# Calculated lattice parameter a and formation energy of crystals of space group P6/mmm that contain silicon

For 6 crystals of space group P6/mmm that contain silicon, the lattice parameter a and formation energy were calculated with LDA, using GPAW 26.7.0. The values are collected below. The mean atomic mass is not a calculated result. It follows directly from the formula.

```
crystal,mean atomic mass (u),a (Å),formation energy (eV/atom)
LaRu3Si2,83,5.5843,-0.619
LaIr3Si2,129,5.5503,-0.925
LaRh3Si2,84,5.5421,-1.030
ZrCo6Si6,47,4.8221,-0.716
BaSi2,64,4.0680,-0.417
YSi2,48,4.0400,-0.627
```

Sorting by lattice parameter a roughly sorts by mean atomic mass as well, in the same direction. Compare LaRu3Si2 and LaIr3Si2: the lattice parameter a is 5.5843 Å for LaRu3Si2 and 5.5503 Å for LaIr3Si2, while the mean atomic mass is 83 u and 129 u. So here the larger lattice parameter a goes with the lower mean atomic mass.

LaIr3Si2 and LaRh3Si2 have nearly the same lattice parameter a, 5.5503 Å and 5.5421 Å, yet their mean atomic masses clearly differ: 129 u and 84 u. The lattice parameter a is largest for LaRu3Si2 (5.5843 Å) and smallest for YSi2 (4.0400 Å). Split by whether they contain lanthanum, the crystals give mean lattice parameters a of 5.5589 Å (the 3 that do) and 4.3100 Å (the rest).